## Calculated density and volume per atom, crystals that contain tantalum

Runs in MACE with MACE-MPA-0 gave the density and volume per atom of the 10 crystals that contain tantalum listed in the table. Mean atomic mass was not a result of the runs. It was worked out from each formula. The calculations left open whether each of these crystals can be made. Some were only ever described on paper.

| crystal | structure | density (g/cm³) | volume per atom (Å³) | mean atomic mass (u) |
|---|---|---|---|---|
| TiTaN2 | P-6 | 9.936 | 10.73 | 64.2 |
| ZrTaZnPt | P4mm | 12.644 | 17.49 | 133.2 |
| Ta2VN3 | P-62m | 11.712 | 10.75 | 75.8 |
| Ta2WMoP4 | Pmm2 | 10.768 | 14.76 | 95.7 |
| Ti3TaSi8 | C222 | 5.361 | 14.18 | 45.8 |
| TaW3 | P4_2/mmc | 18.124 | 16.78 | 183.1 |
| TaVCo4 | F-43m | 10.535 | 12.28 | 77.9 |
| Ta2WGe6 | C222 | 11.398 | 15.89 | 109.1 |
| HfTa3Se3O5 | Pmm2 | 8.902 | 16.14 | 86.5 |
| BaCaTa2O6 | I-42m | 7.859 | 13.42 | 63.5 |

- In most cases, a crystal with a higher mean atomic mass also showed a higher density.
- Ta2WMoP4 and Ta2VN3 were one exception. Although Ta2WMoP4 had the higher mean atomic mass (95.7 u, against 75.8 u for Ta2VN3), its density of 10.768 g/cm³ was lower than the 11.712 g/cm³ of Ta2VN3.
- Density is mean atomic mass divided by volume per atom. The atoms of Ta2WMoP4 were heavier than those of Ta2VN3, but they also occupied more space, 14.76 Å³ against 10.75 Å³. The larger volume made Ta2WMoP4 the less dense crystal.
- For the 3 crystals that contain tungsten, the mean density came to 13.430 g/cm³. For the remaining crystals it came to 9.564 g/cm³.
- At the top of the range for density stood TaW3 with 18.124 g/cm³, and at the bottom stood Ti3TaSi8 with 5.361 g/cm³.